## The surface energy and mean nearest-neighbour distance of films with (010) faces from calculation

For 9 films with (010) faces, the surface energy and mean nearest-neighbour distance were computed at the MACE-MPA-0 level with MACE. The values are given in the table.

```
crystal         crystal structure    film  surface energy (J/m²)  mean nearest-neighbour distance (Å)
WMo(010)                     Cmmm   8.9 Å                  3.031                                2.695
LiTaO3(010)                  Cmcm   3.8 Å                  2.809                                1.919
Ni2SiGe(010)               Pmc2_1  11.3 Å                  1.861                                2.304
TiTa(010)                    Cmmm  13.9 Å                  1.831                                2.759
ScInN2(010)                  C2/m   6.5 Å                  1.798                                2.141
Ga3AlAs4(010)                  Cm   7.9 Å                  0.531                                2.459
NbGaO4(010)                  Cmmm  10.0 Å                  0.330                                1.977
LiPbIO(010)                  C2/m  10.1 Å                  0.200                                2.174
ZnCdHgTe3(010)               Imm2  11.4 Å                  0.145                                2.749
```

The mean nearest-neighbour distance and the surface energy did not follow each other in any evident way. The surface energy ranged from 0.145 J/m² for ZnCdHgTe3(010) to 3.031 J/m² for WMo(010). The surface energy of ScInN2(010) (1.798 J/m²) and that of LiPbIO(010) (0.200 J/m²) differed clearly, although their mean nearest-neighbour distance was nearly the same, at 2.141 Å and 2.174 Å.